The band gaps of 10 crystals of space group P4/nmm that contain fluorine were computed with PBE+D3(BJ) in CP2K 2026.2. The table collects the results. The mean atomic mass needs no calculation. It follows from the formula.

| crystal | mean atomic mass (u) | band gap (eV) |
|---|---|---|
| SrClF | 47.4 | 6.061 |
| SrCaF4 | 33.9 | 5.411 |
| SrIF | 77.8 | 4.410 |
| BaIF | 94.4 | 4.391 |
| CaGeF4 | 31.4 | 4.250 |
| BaSnF4 | 55.3 | 3.572 |
| CaSnF4 | 39.1 | 3.526 |
| PbBrF | 102.0 | 2.597 |
| CaCdF4 | 38.1 | 2.431 |
| CaBiS2F | 66.4 | 0.727 |

The band gap ranges from 0.727 eV for CaBiS2F to 6.061 eV for SrClF. Across the table, the mean atomic mass does not predict the band gap in any clear way. Averaged over the 3 crystals that contain strontium, the band gap is 5.294 eV. The other crystals average 3.071 eV. Band gaps calculated with PBE+D3(BJ) are usually smaller than measured ones.